## Crystals of space group Pm-3n that contain gallium: formation energy and lattice parameter a

The formation energy and lattice parameter a of 7 crystals of space group Pm-3n that contain gallium were calculated with PET-OMat-S. The program was UPET. The results are in the table.

| crystal | formation energy (eV/atom) | a (Å) |
|---|---|---|
| V3Ga | −0.173 | 4.79 |
| GaMo3 | −0.140 | 4.96 |
| Cr3Ga | 0.016 | 4.59 |
| Ta3Ga | −0.094 | 5.20 |
| Mn3Ga | −0.054 | 4.53 |
| Nb3Ga | −0.171 | 5.19 |
| Ga3Au | −0.039 | 5.31 |

Cr3Ga has the highest formation energy in the table, 0.016 eV/atom. The lowest formation energy belongs to V3Ga, with −0.173 eV/atom. Is the lattice parameter a related to the formation energy here? The table shows no clear link. The series V3Ga −0.173 eV/atom, Nb3Ga −0.171 eV/atom, Ta3Ga −0.094 eV/atom changes one element down a group. The formation energy increases at each step.